The values in this table come from r2SCAN+D3(BJ) calculations in VASP 6.6.1 and cover the lattice parameter a, effective electron mass and minimum direct gap of 6 crystals of space group Pmm2 that contain phosphorus. The mean atomic mass in the table follows from the formula and is not a calculated result.

| crystal | a (Å) | mean atomic mass (u) | electron mass (mₑ) | minimum direct gap (eV) |
|---|---|---|---|---|
| AlB3PN3 | 2.79 | 16.55 | 0.6 | 1.911 |
| AlGa2BP4 | 3.70 | 37.64 | 0.3 | 1.794 |
| GaB7P8 | 3.27 | 24.57 | 0.3 | 0.779 |
| Al4B4PN7 | 2.87 | 17.51 | 0.6 | 1.963 |
| AlB7P8 | 3.25 | 21.90 | 0.3 | 0.808 |
| Mg3AsP | 4.21 | 35.76 | 0.4 | 1.711 |

The lattice parameter a ranges from 2.79 Å for AlB3PN3 to 4.21 Å for Mg3AsP. The table shows a tendency for the mean atomic mass to increase along with the lattice parameter a. Mg3AsP departs from this tendency: its lattice parameter a is larger than that of AlGa2BP4 (4.21 Å against 3.70 Å), yet its mean atomic mass is lower (35.76 u against 37.64 u).